### Density of states near the Fermi level and work function for a set of films with (110) faces

revPBE calculations in GPAW give the density of states near the Fermi level and work function of the 6 films with (110) faces listed here. Relaxation of the structures was done separately, with LDA.

| crystal | crystal structure | film | DOS within 0.2 eV of the Fermi level (states/eV per atom) | work function (eV) |
|---|---|---|---|---|
| Mn5Ga3Sn2(110) | – | 9 Å, Sn at the surface | 0.5 | 3.911 |
| Mo(110) | bcc | 4.4 Å | 1.0 | 4.232 |
| FeCo(110) | CsCl type | 7.8 Å | 0.7 | 3.983 |
| Mn5Ga3Pt2(110) | – | 9 Å, Pt at the surface | 0.6 | 4.651 |
| AlRu(110) | CsCl type | 12.5 Å | 0.9 | 4.607 |
| MnGa(110) | – | 9 Å, Ga at the surface | 0.6 | 4.333 |

Sorting by density of states near the Fermi level leaves the work function without any clear pattern. The 3 crystals that contain gallium have a mean density of states near the Fermi level of 0.6 states/eV per atom, the others one of 0.9 states/eV per atom.